Crystals that contain titanium: mean nearest-neighbour distances

What follows is a table of mean nearest-neighbour distances for 10 crystals that contain titanium, computed with PBE in VASP 6.6.1. Unlike the other columns, the mean atomic mass is simply worked out from the formula and is not a computed result. One caution: a calculation of this kind does not show that a crystal can be made. Some of the ones here exist only on paper.

```
crystal,structure,mean atomic mass (u),mean nearest-neighbour distance (Å)
TiSiC2,P6_3mc,25.0,1.9402
TiAg2WO6,R3,54.3,1.9757
TiNi4Si3,R3,45.9,2.3880
Zr2TiPtSi4,Pm,67.2,2.5212
TiV2WGe8,C222,76.2,2.5933
Ti3Cu4W,I4mm,72.7,2.5970
SrTi2Si2,P4mm,47.9,2.6206
TiAlIr,I4mm,89.0,2.6394
HfTiSiGe,Pmm2,81.8,2.6449
TiTaAl2,I4/mmm,70.7,2.8281
```

The mean atomic mass and the mean nearest-neighbour distance mostly move together in this table, with a higher mean atomic mass usually meaning a larger mean nearest-neighbour distance. An example that does not fit is Zr2TiPtSi4, whose mean atomic mass of 67.2 u is higher than the 47.9 u of SrTi2Si2, while its mean nearest-neighbour distance, at 2.5212 Å, is smaller than the 2.6206 Å of SrTi2Si2. The mean nearest-neighbour distance is largest for TiTaAl2 (2.8281 Å) and smallest for TiSiC2 (1.9402 Å).